Crystals of space group C2/m that contain nitrogen: calculated formation energy, volume per atom and lattice parameter b

For 6 crystals of space group C2/m that contain nitrogen, the formation energy, volume per atom and lattice parameter b given below were obtained from PBEsol calculations performed with ABINIT. The mean atomic mass was obtained from the formula and not from the calculations.

```json
[
  {"crystal": "AlGaInN3", "formation energy (eV/atom)": -0.3783, "mean atomic mass (u)": 42.26, "volume per atom (Å³)": 10.119, "b (Å)": 3.046},
  {"crystal": "YAlInN3", "formation energy (eV/atom)": -0.9105, "mean atomic mass (u)": 45.45, "volume per atom (Å³)": 11.702, "b (Å)": 3.250},
  {"crystal": "Sc2GaInN4", "formation energy (eV/atom)": -1.0117, "mean atomic mass (u)": 41.31, "volume per atom (Å³)": 11.094, "b (Å)": 3.179},
  {"crystal": "ScAlInN3", "formation energy (eV/atom)": -1.0161, "mean atomic mass (u)": 38.13, "volume per atom (Å³)": 10.671, "b (Å)": 3.127},
  {"crystal": "Sc2AlInN4", "formation energy (eV/atom)": -1.2697, "mean atomic mass (u)": 35.97, "volume per atom (Å³)": 10.823, "b (Å)": 3.147},
  {"crystal": "YSc2InN4", "formation energy (eV/atom)": -1.4457, "mean atomic mass (u)": 43.71, "volume per atom (Å³)": 12.302, "b (Å)": 3.276}
]
```

Of all entries, YSc2InN4 shows the largest lattice parameter b, 3.276 Å, and AlGaInN3 the smallest, 3.046 Å. The ranking by volume per atom coincides with the ranking by lattice parameter b for every crystal in the table.